For 16 films with (110) faces we calculated the mean nearest-neighbour distance and net spin moment per atom with PBEsol in VASP, and the results are in the table below.

```
crystal	crystal structure	film	mean nearest-neighbour distance (Å)	net moment per atom (μB)
GdAg(110)	CsCl type	7.7 Å	3.06	3.6
EuS(110)	rock salt	6.1 Å	2.82	3.5
Fe2CoNi(110)	Pmmm	4.0 Å	2.33	2.0
FeCo4(110)	I4/mmm	6.9 Å	2.41	1.9
FeCoNiPt(110)	Pmm2	6.3 Å	2.47	1.4
Co2Pd(110)	I4/mmm	3.7 Å	2.33	1.4
FeCo2Pt3(110)	P4/mmm	7.5 Å	2.55	1.3
AlFeCo2(110)	Heusler	4.0 Å	2.34	1.2
Co2NiPd(110)	Pmmm	8.3 Å	2.41	1.2
FeNiPt2(110)	Pmmm	6.5 Å	2.58	1.1
Ni(110)	fcc	7.3 Å	2.36	0.7
NiPt(110)	P4/mmm	7.6 Å	2.56	0.5
Al3Fe2(110)	–	7 Å, Fe at the surface	2.33	0.4
CoNi3B2(110)	Fmm2	3.6 Å	1.94	0.2
ScTaFeRu(110)	P4mm	6.6 Å	2.58	0.2
Al2CoAg(110)	P4mm	9.0 Å	2.47	0.1
```

Sorting by net spin moment per atom does not bring the mean nearest-neighbour distance into any recognisable order. Of all crystals in the table, GdAg(110) has the largest mean nearest-neighbour distance (3.06 Å) and CoNi3B2(110) the smallest mean nearest-neighbour distance (1.94 Å).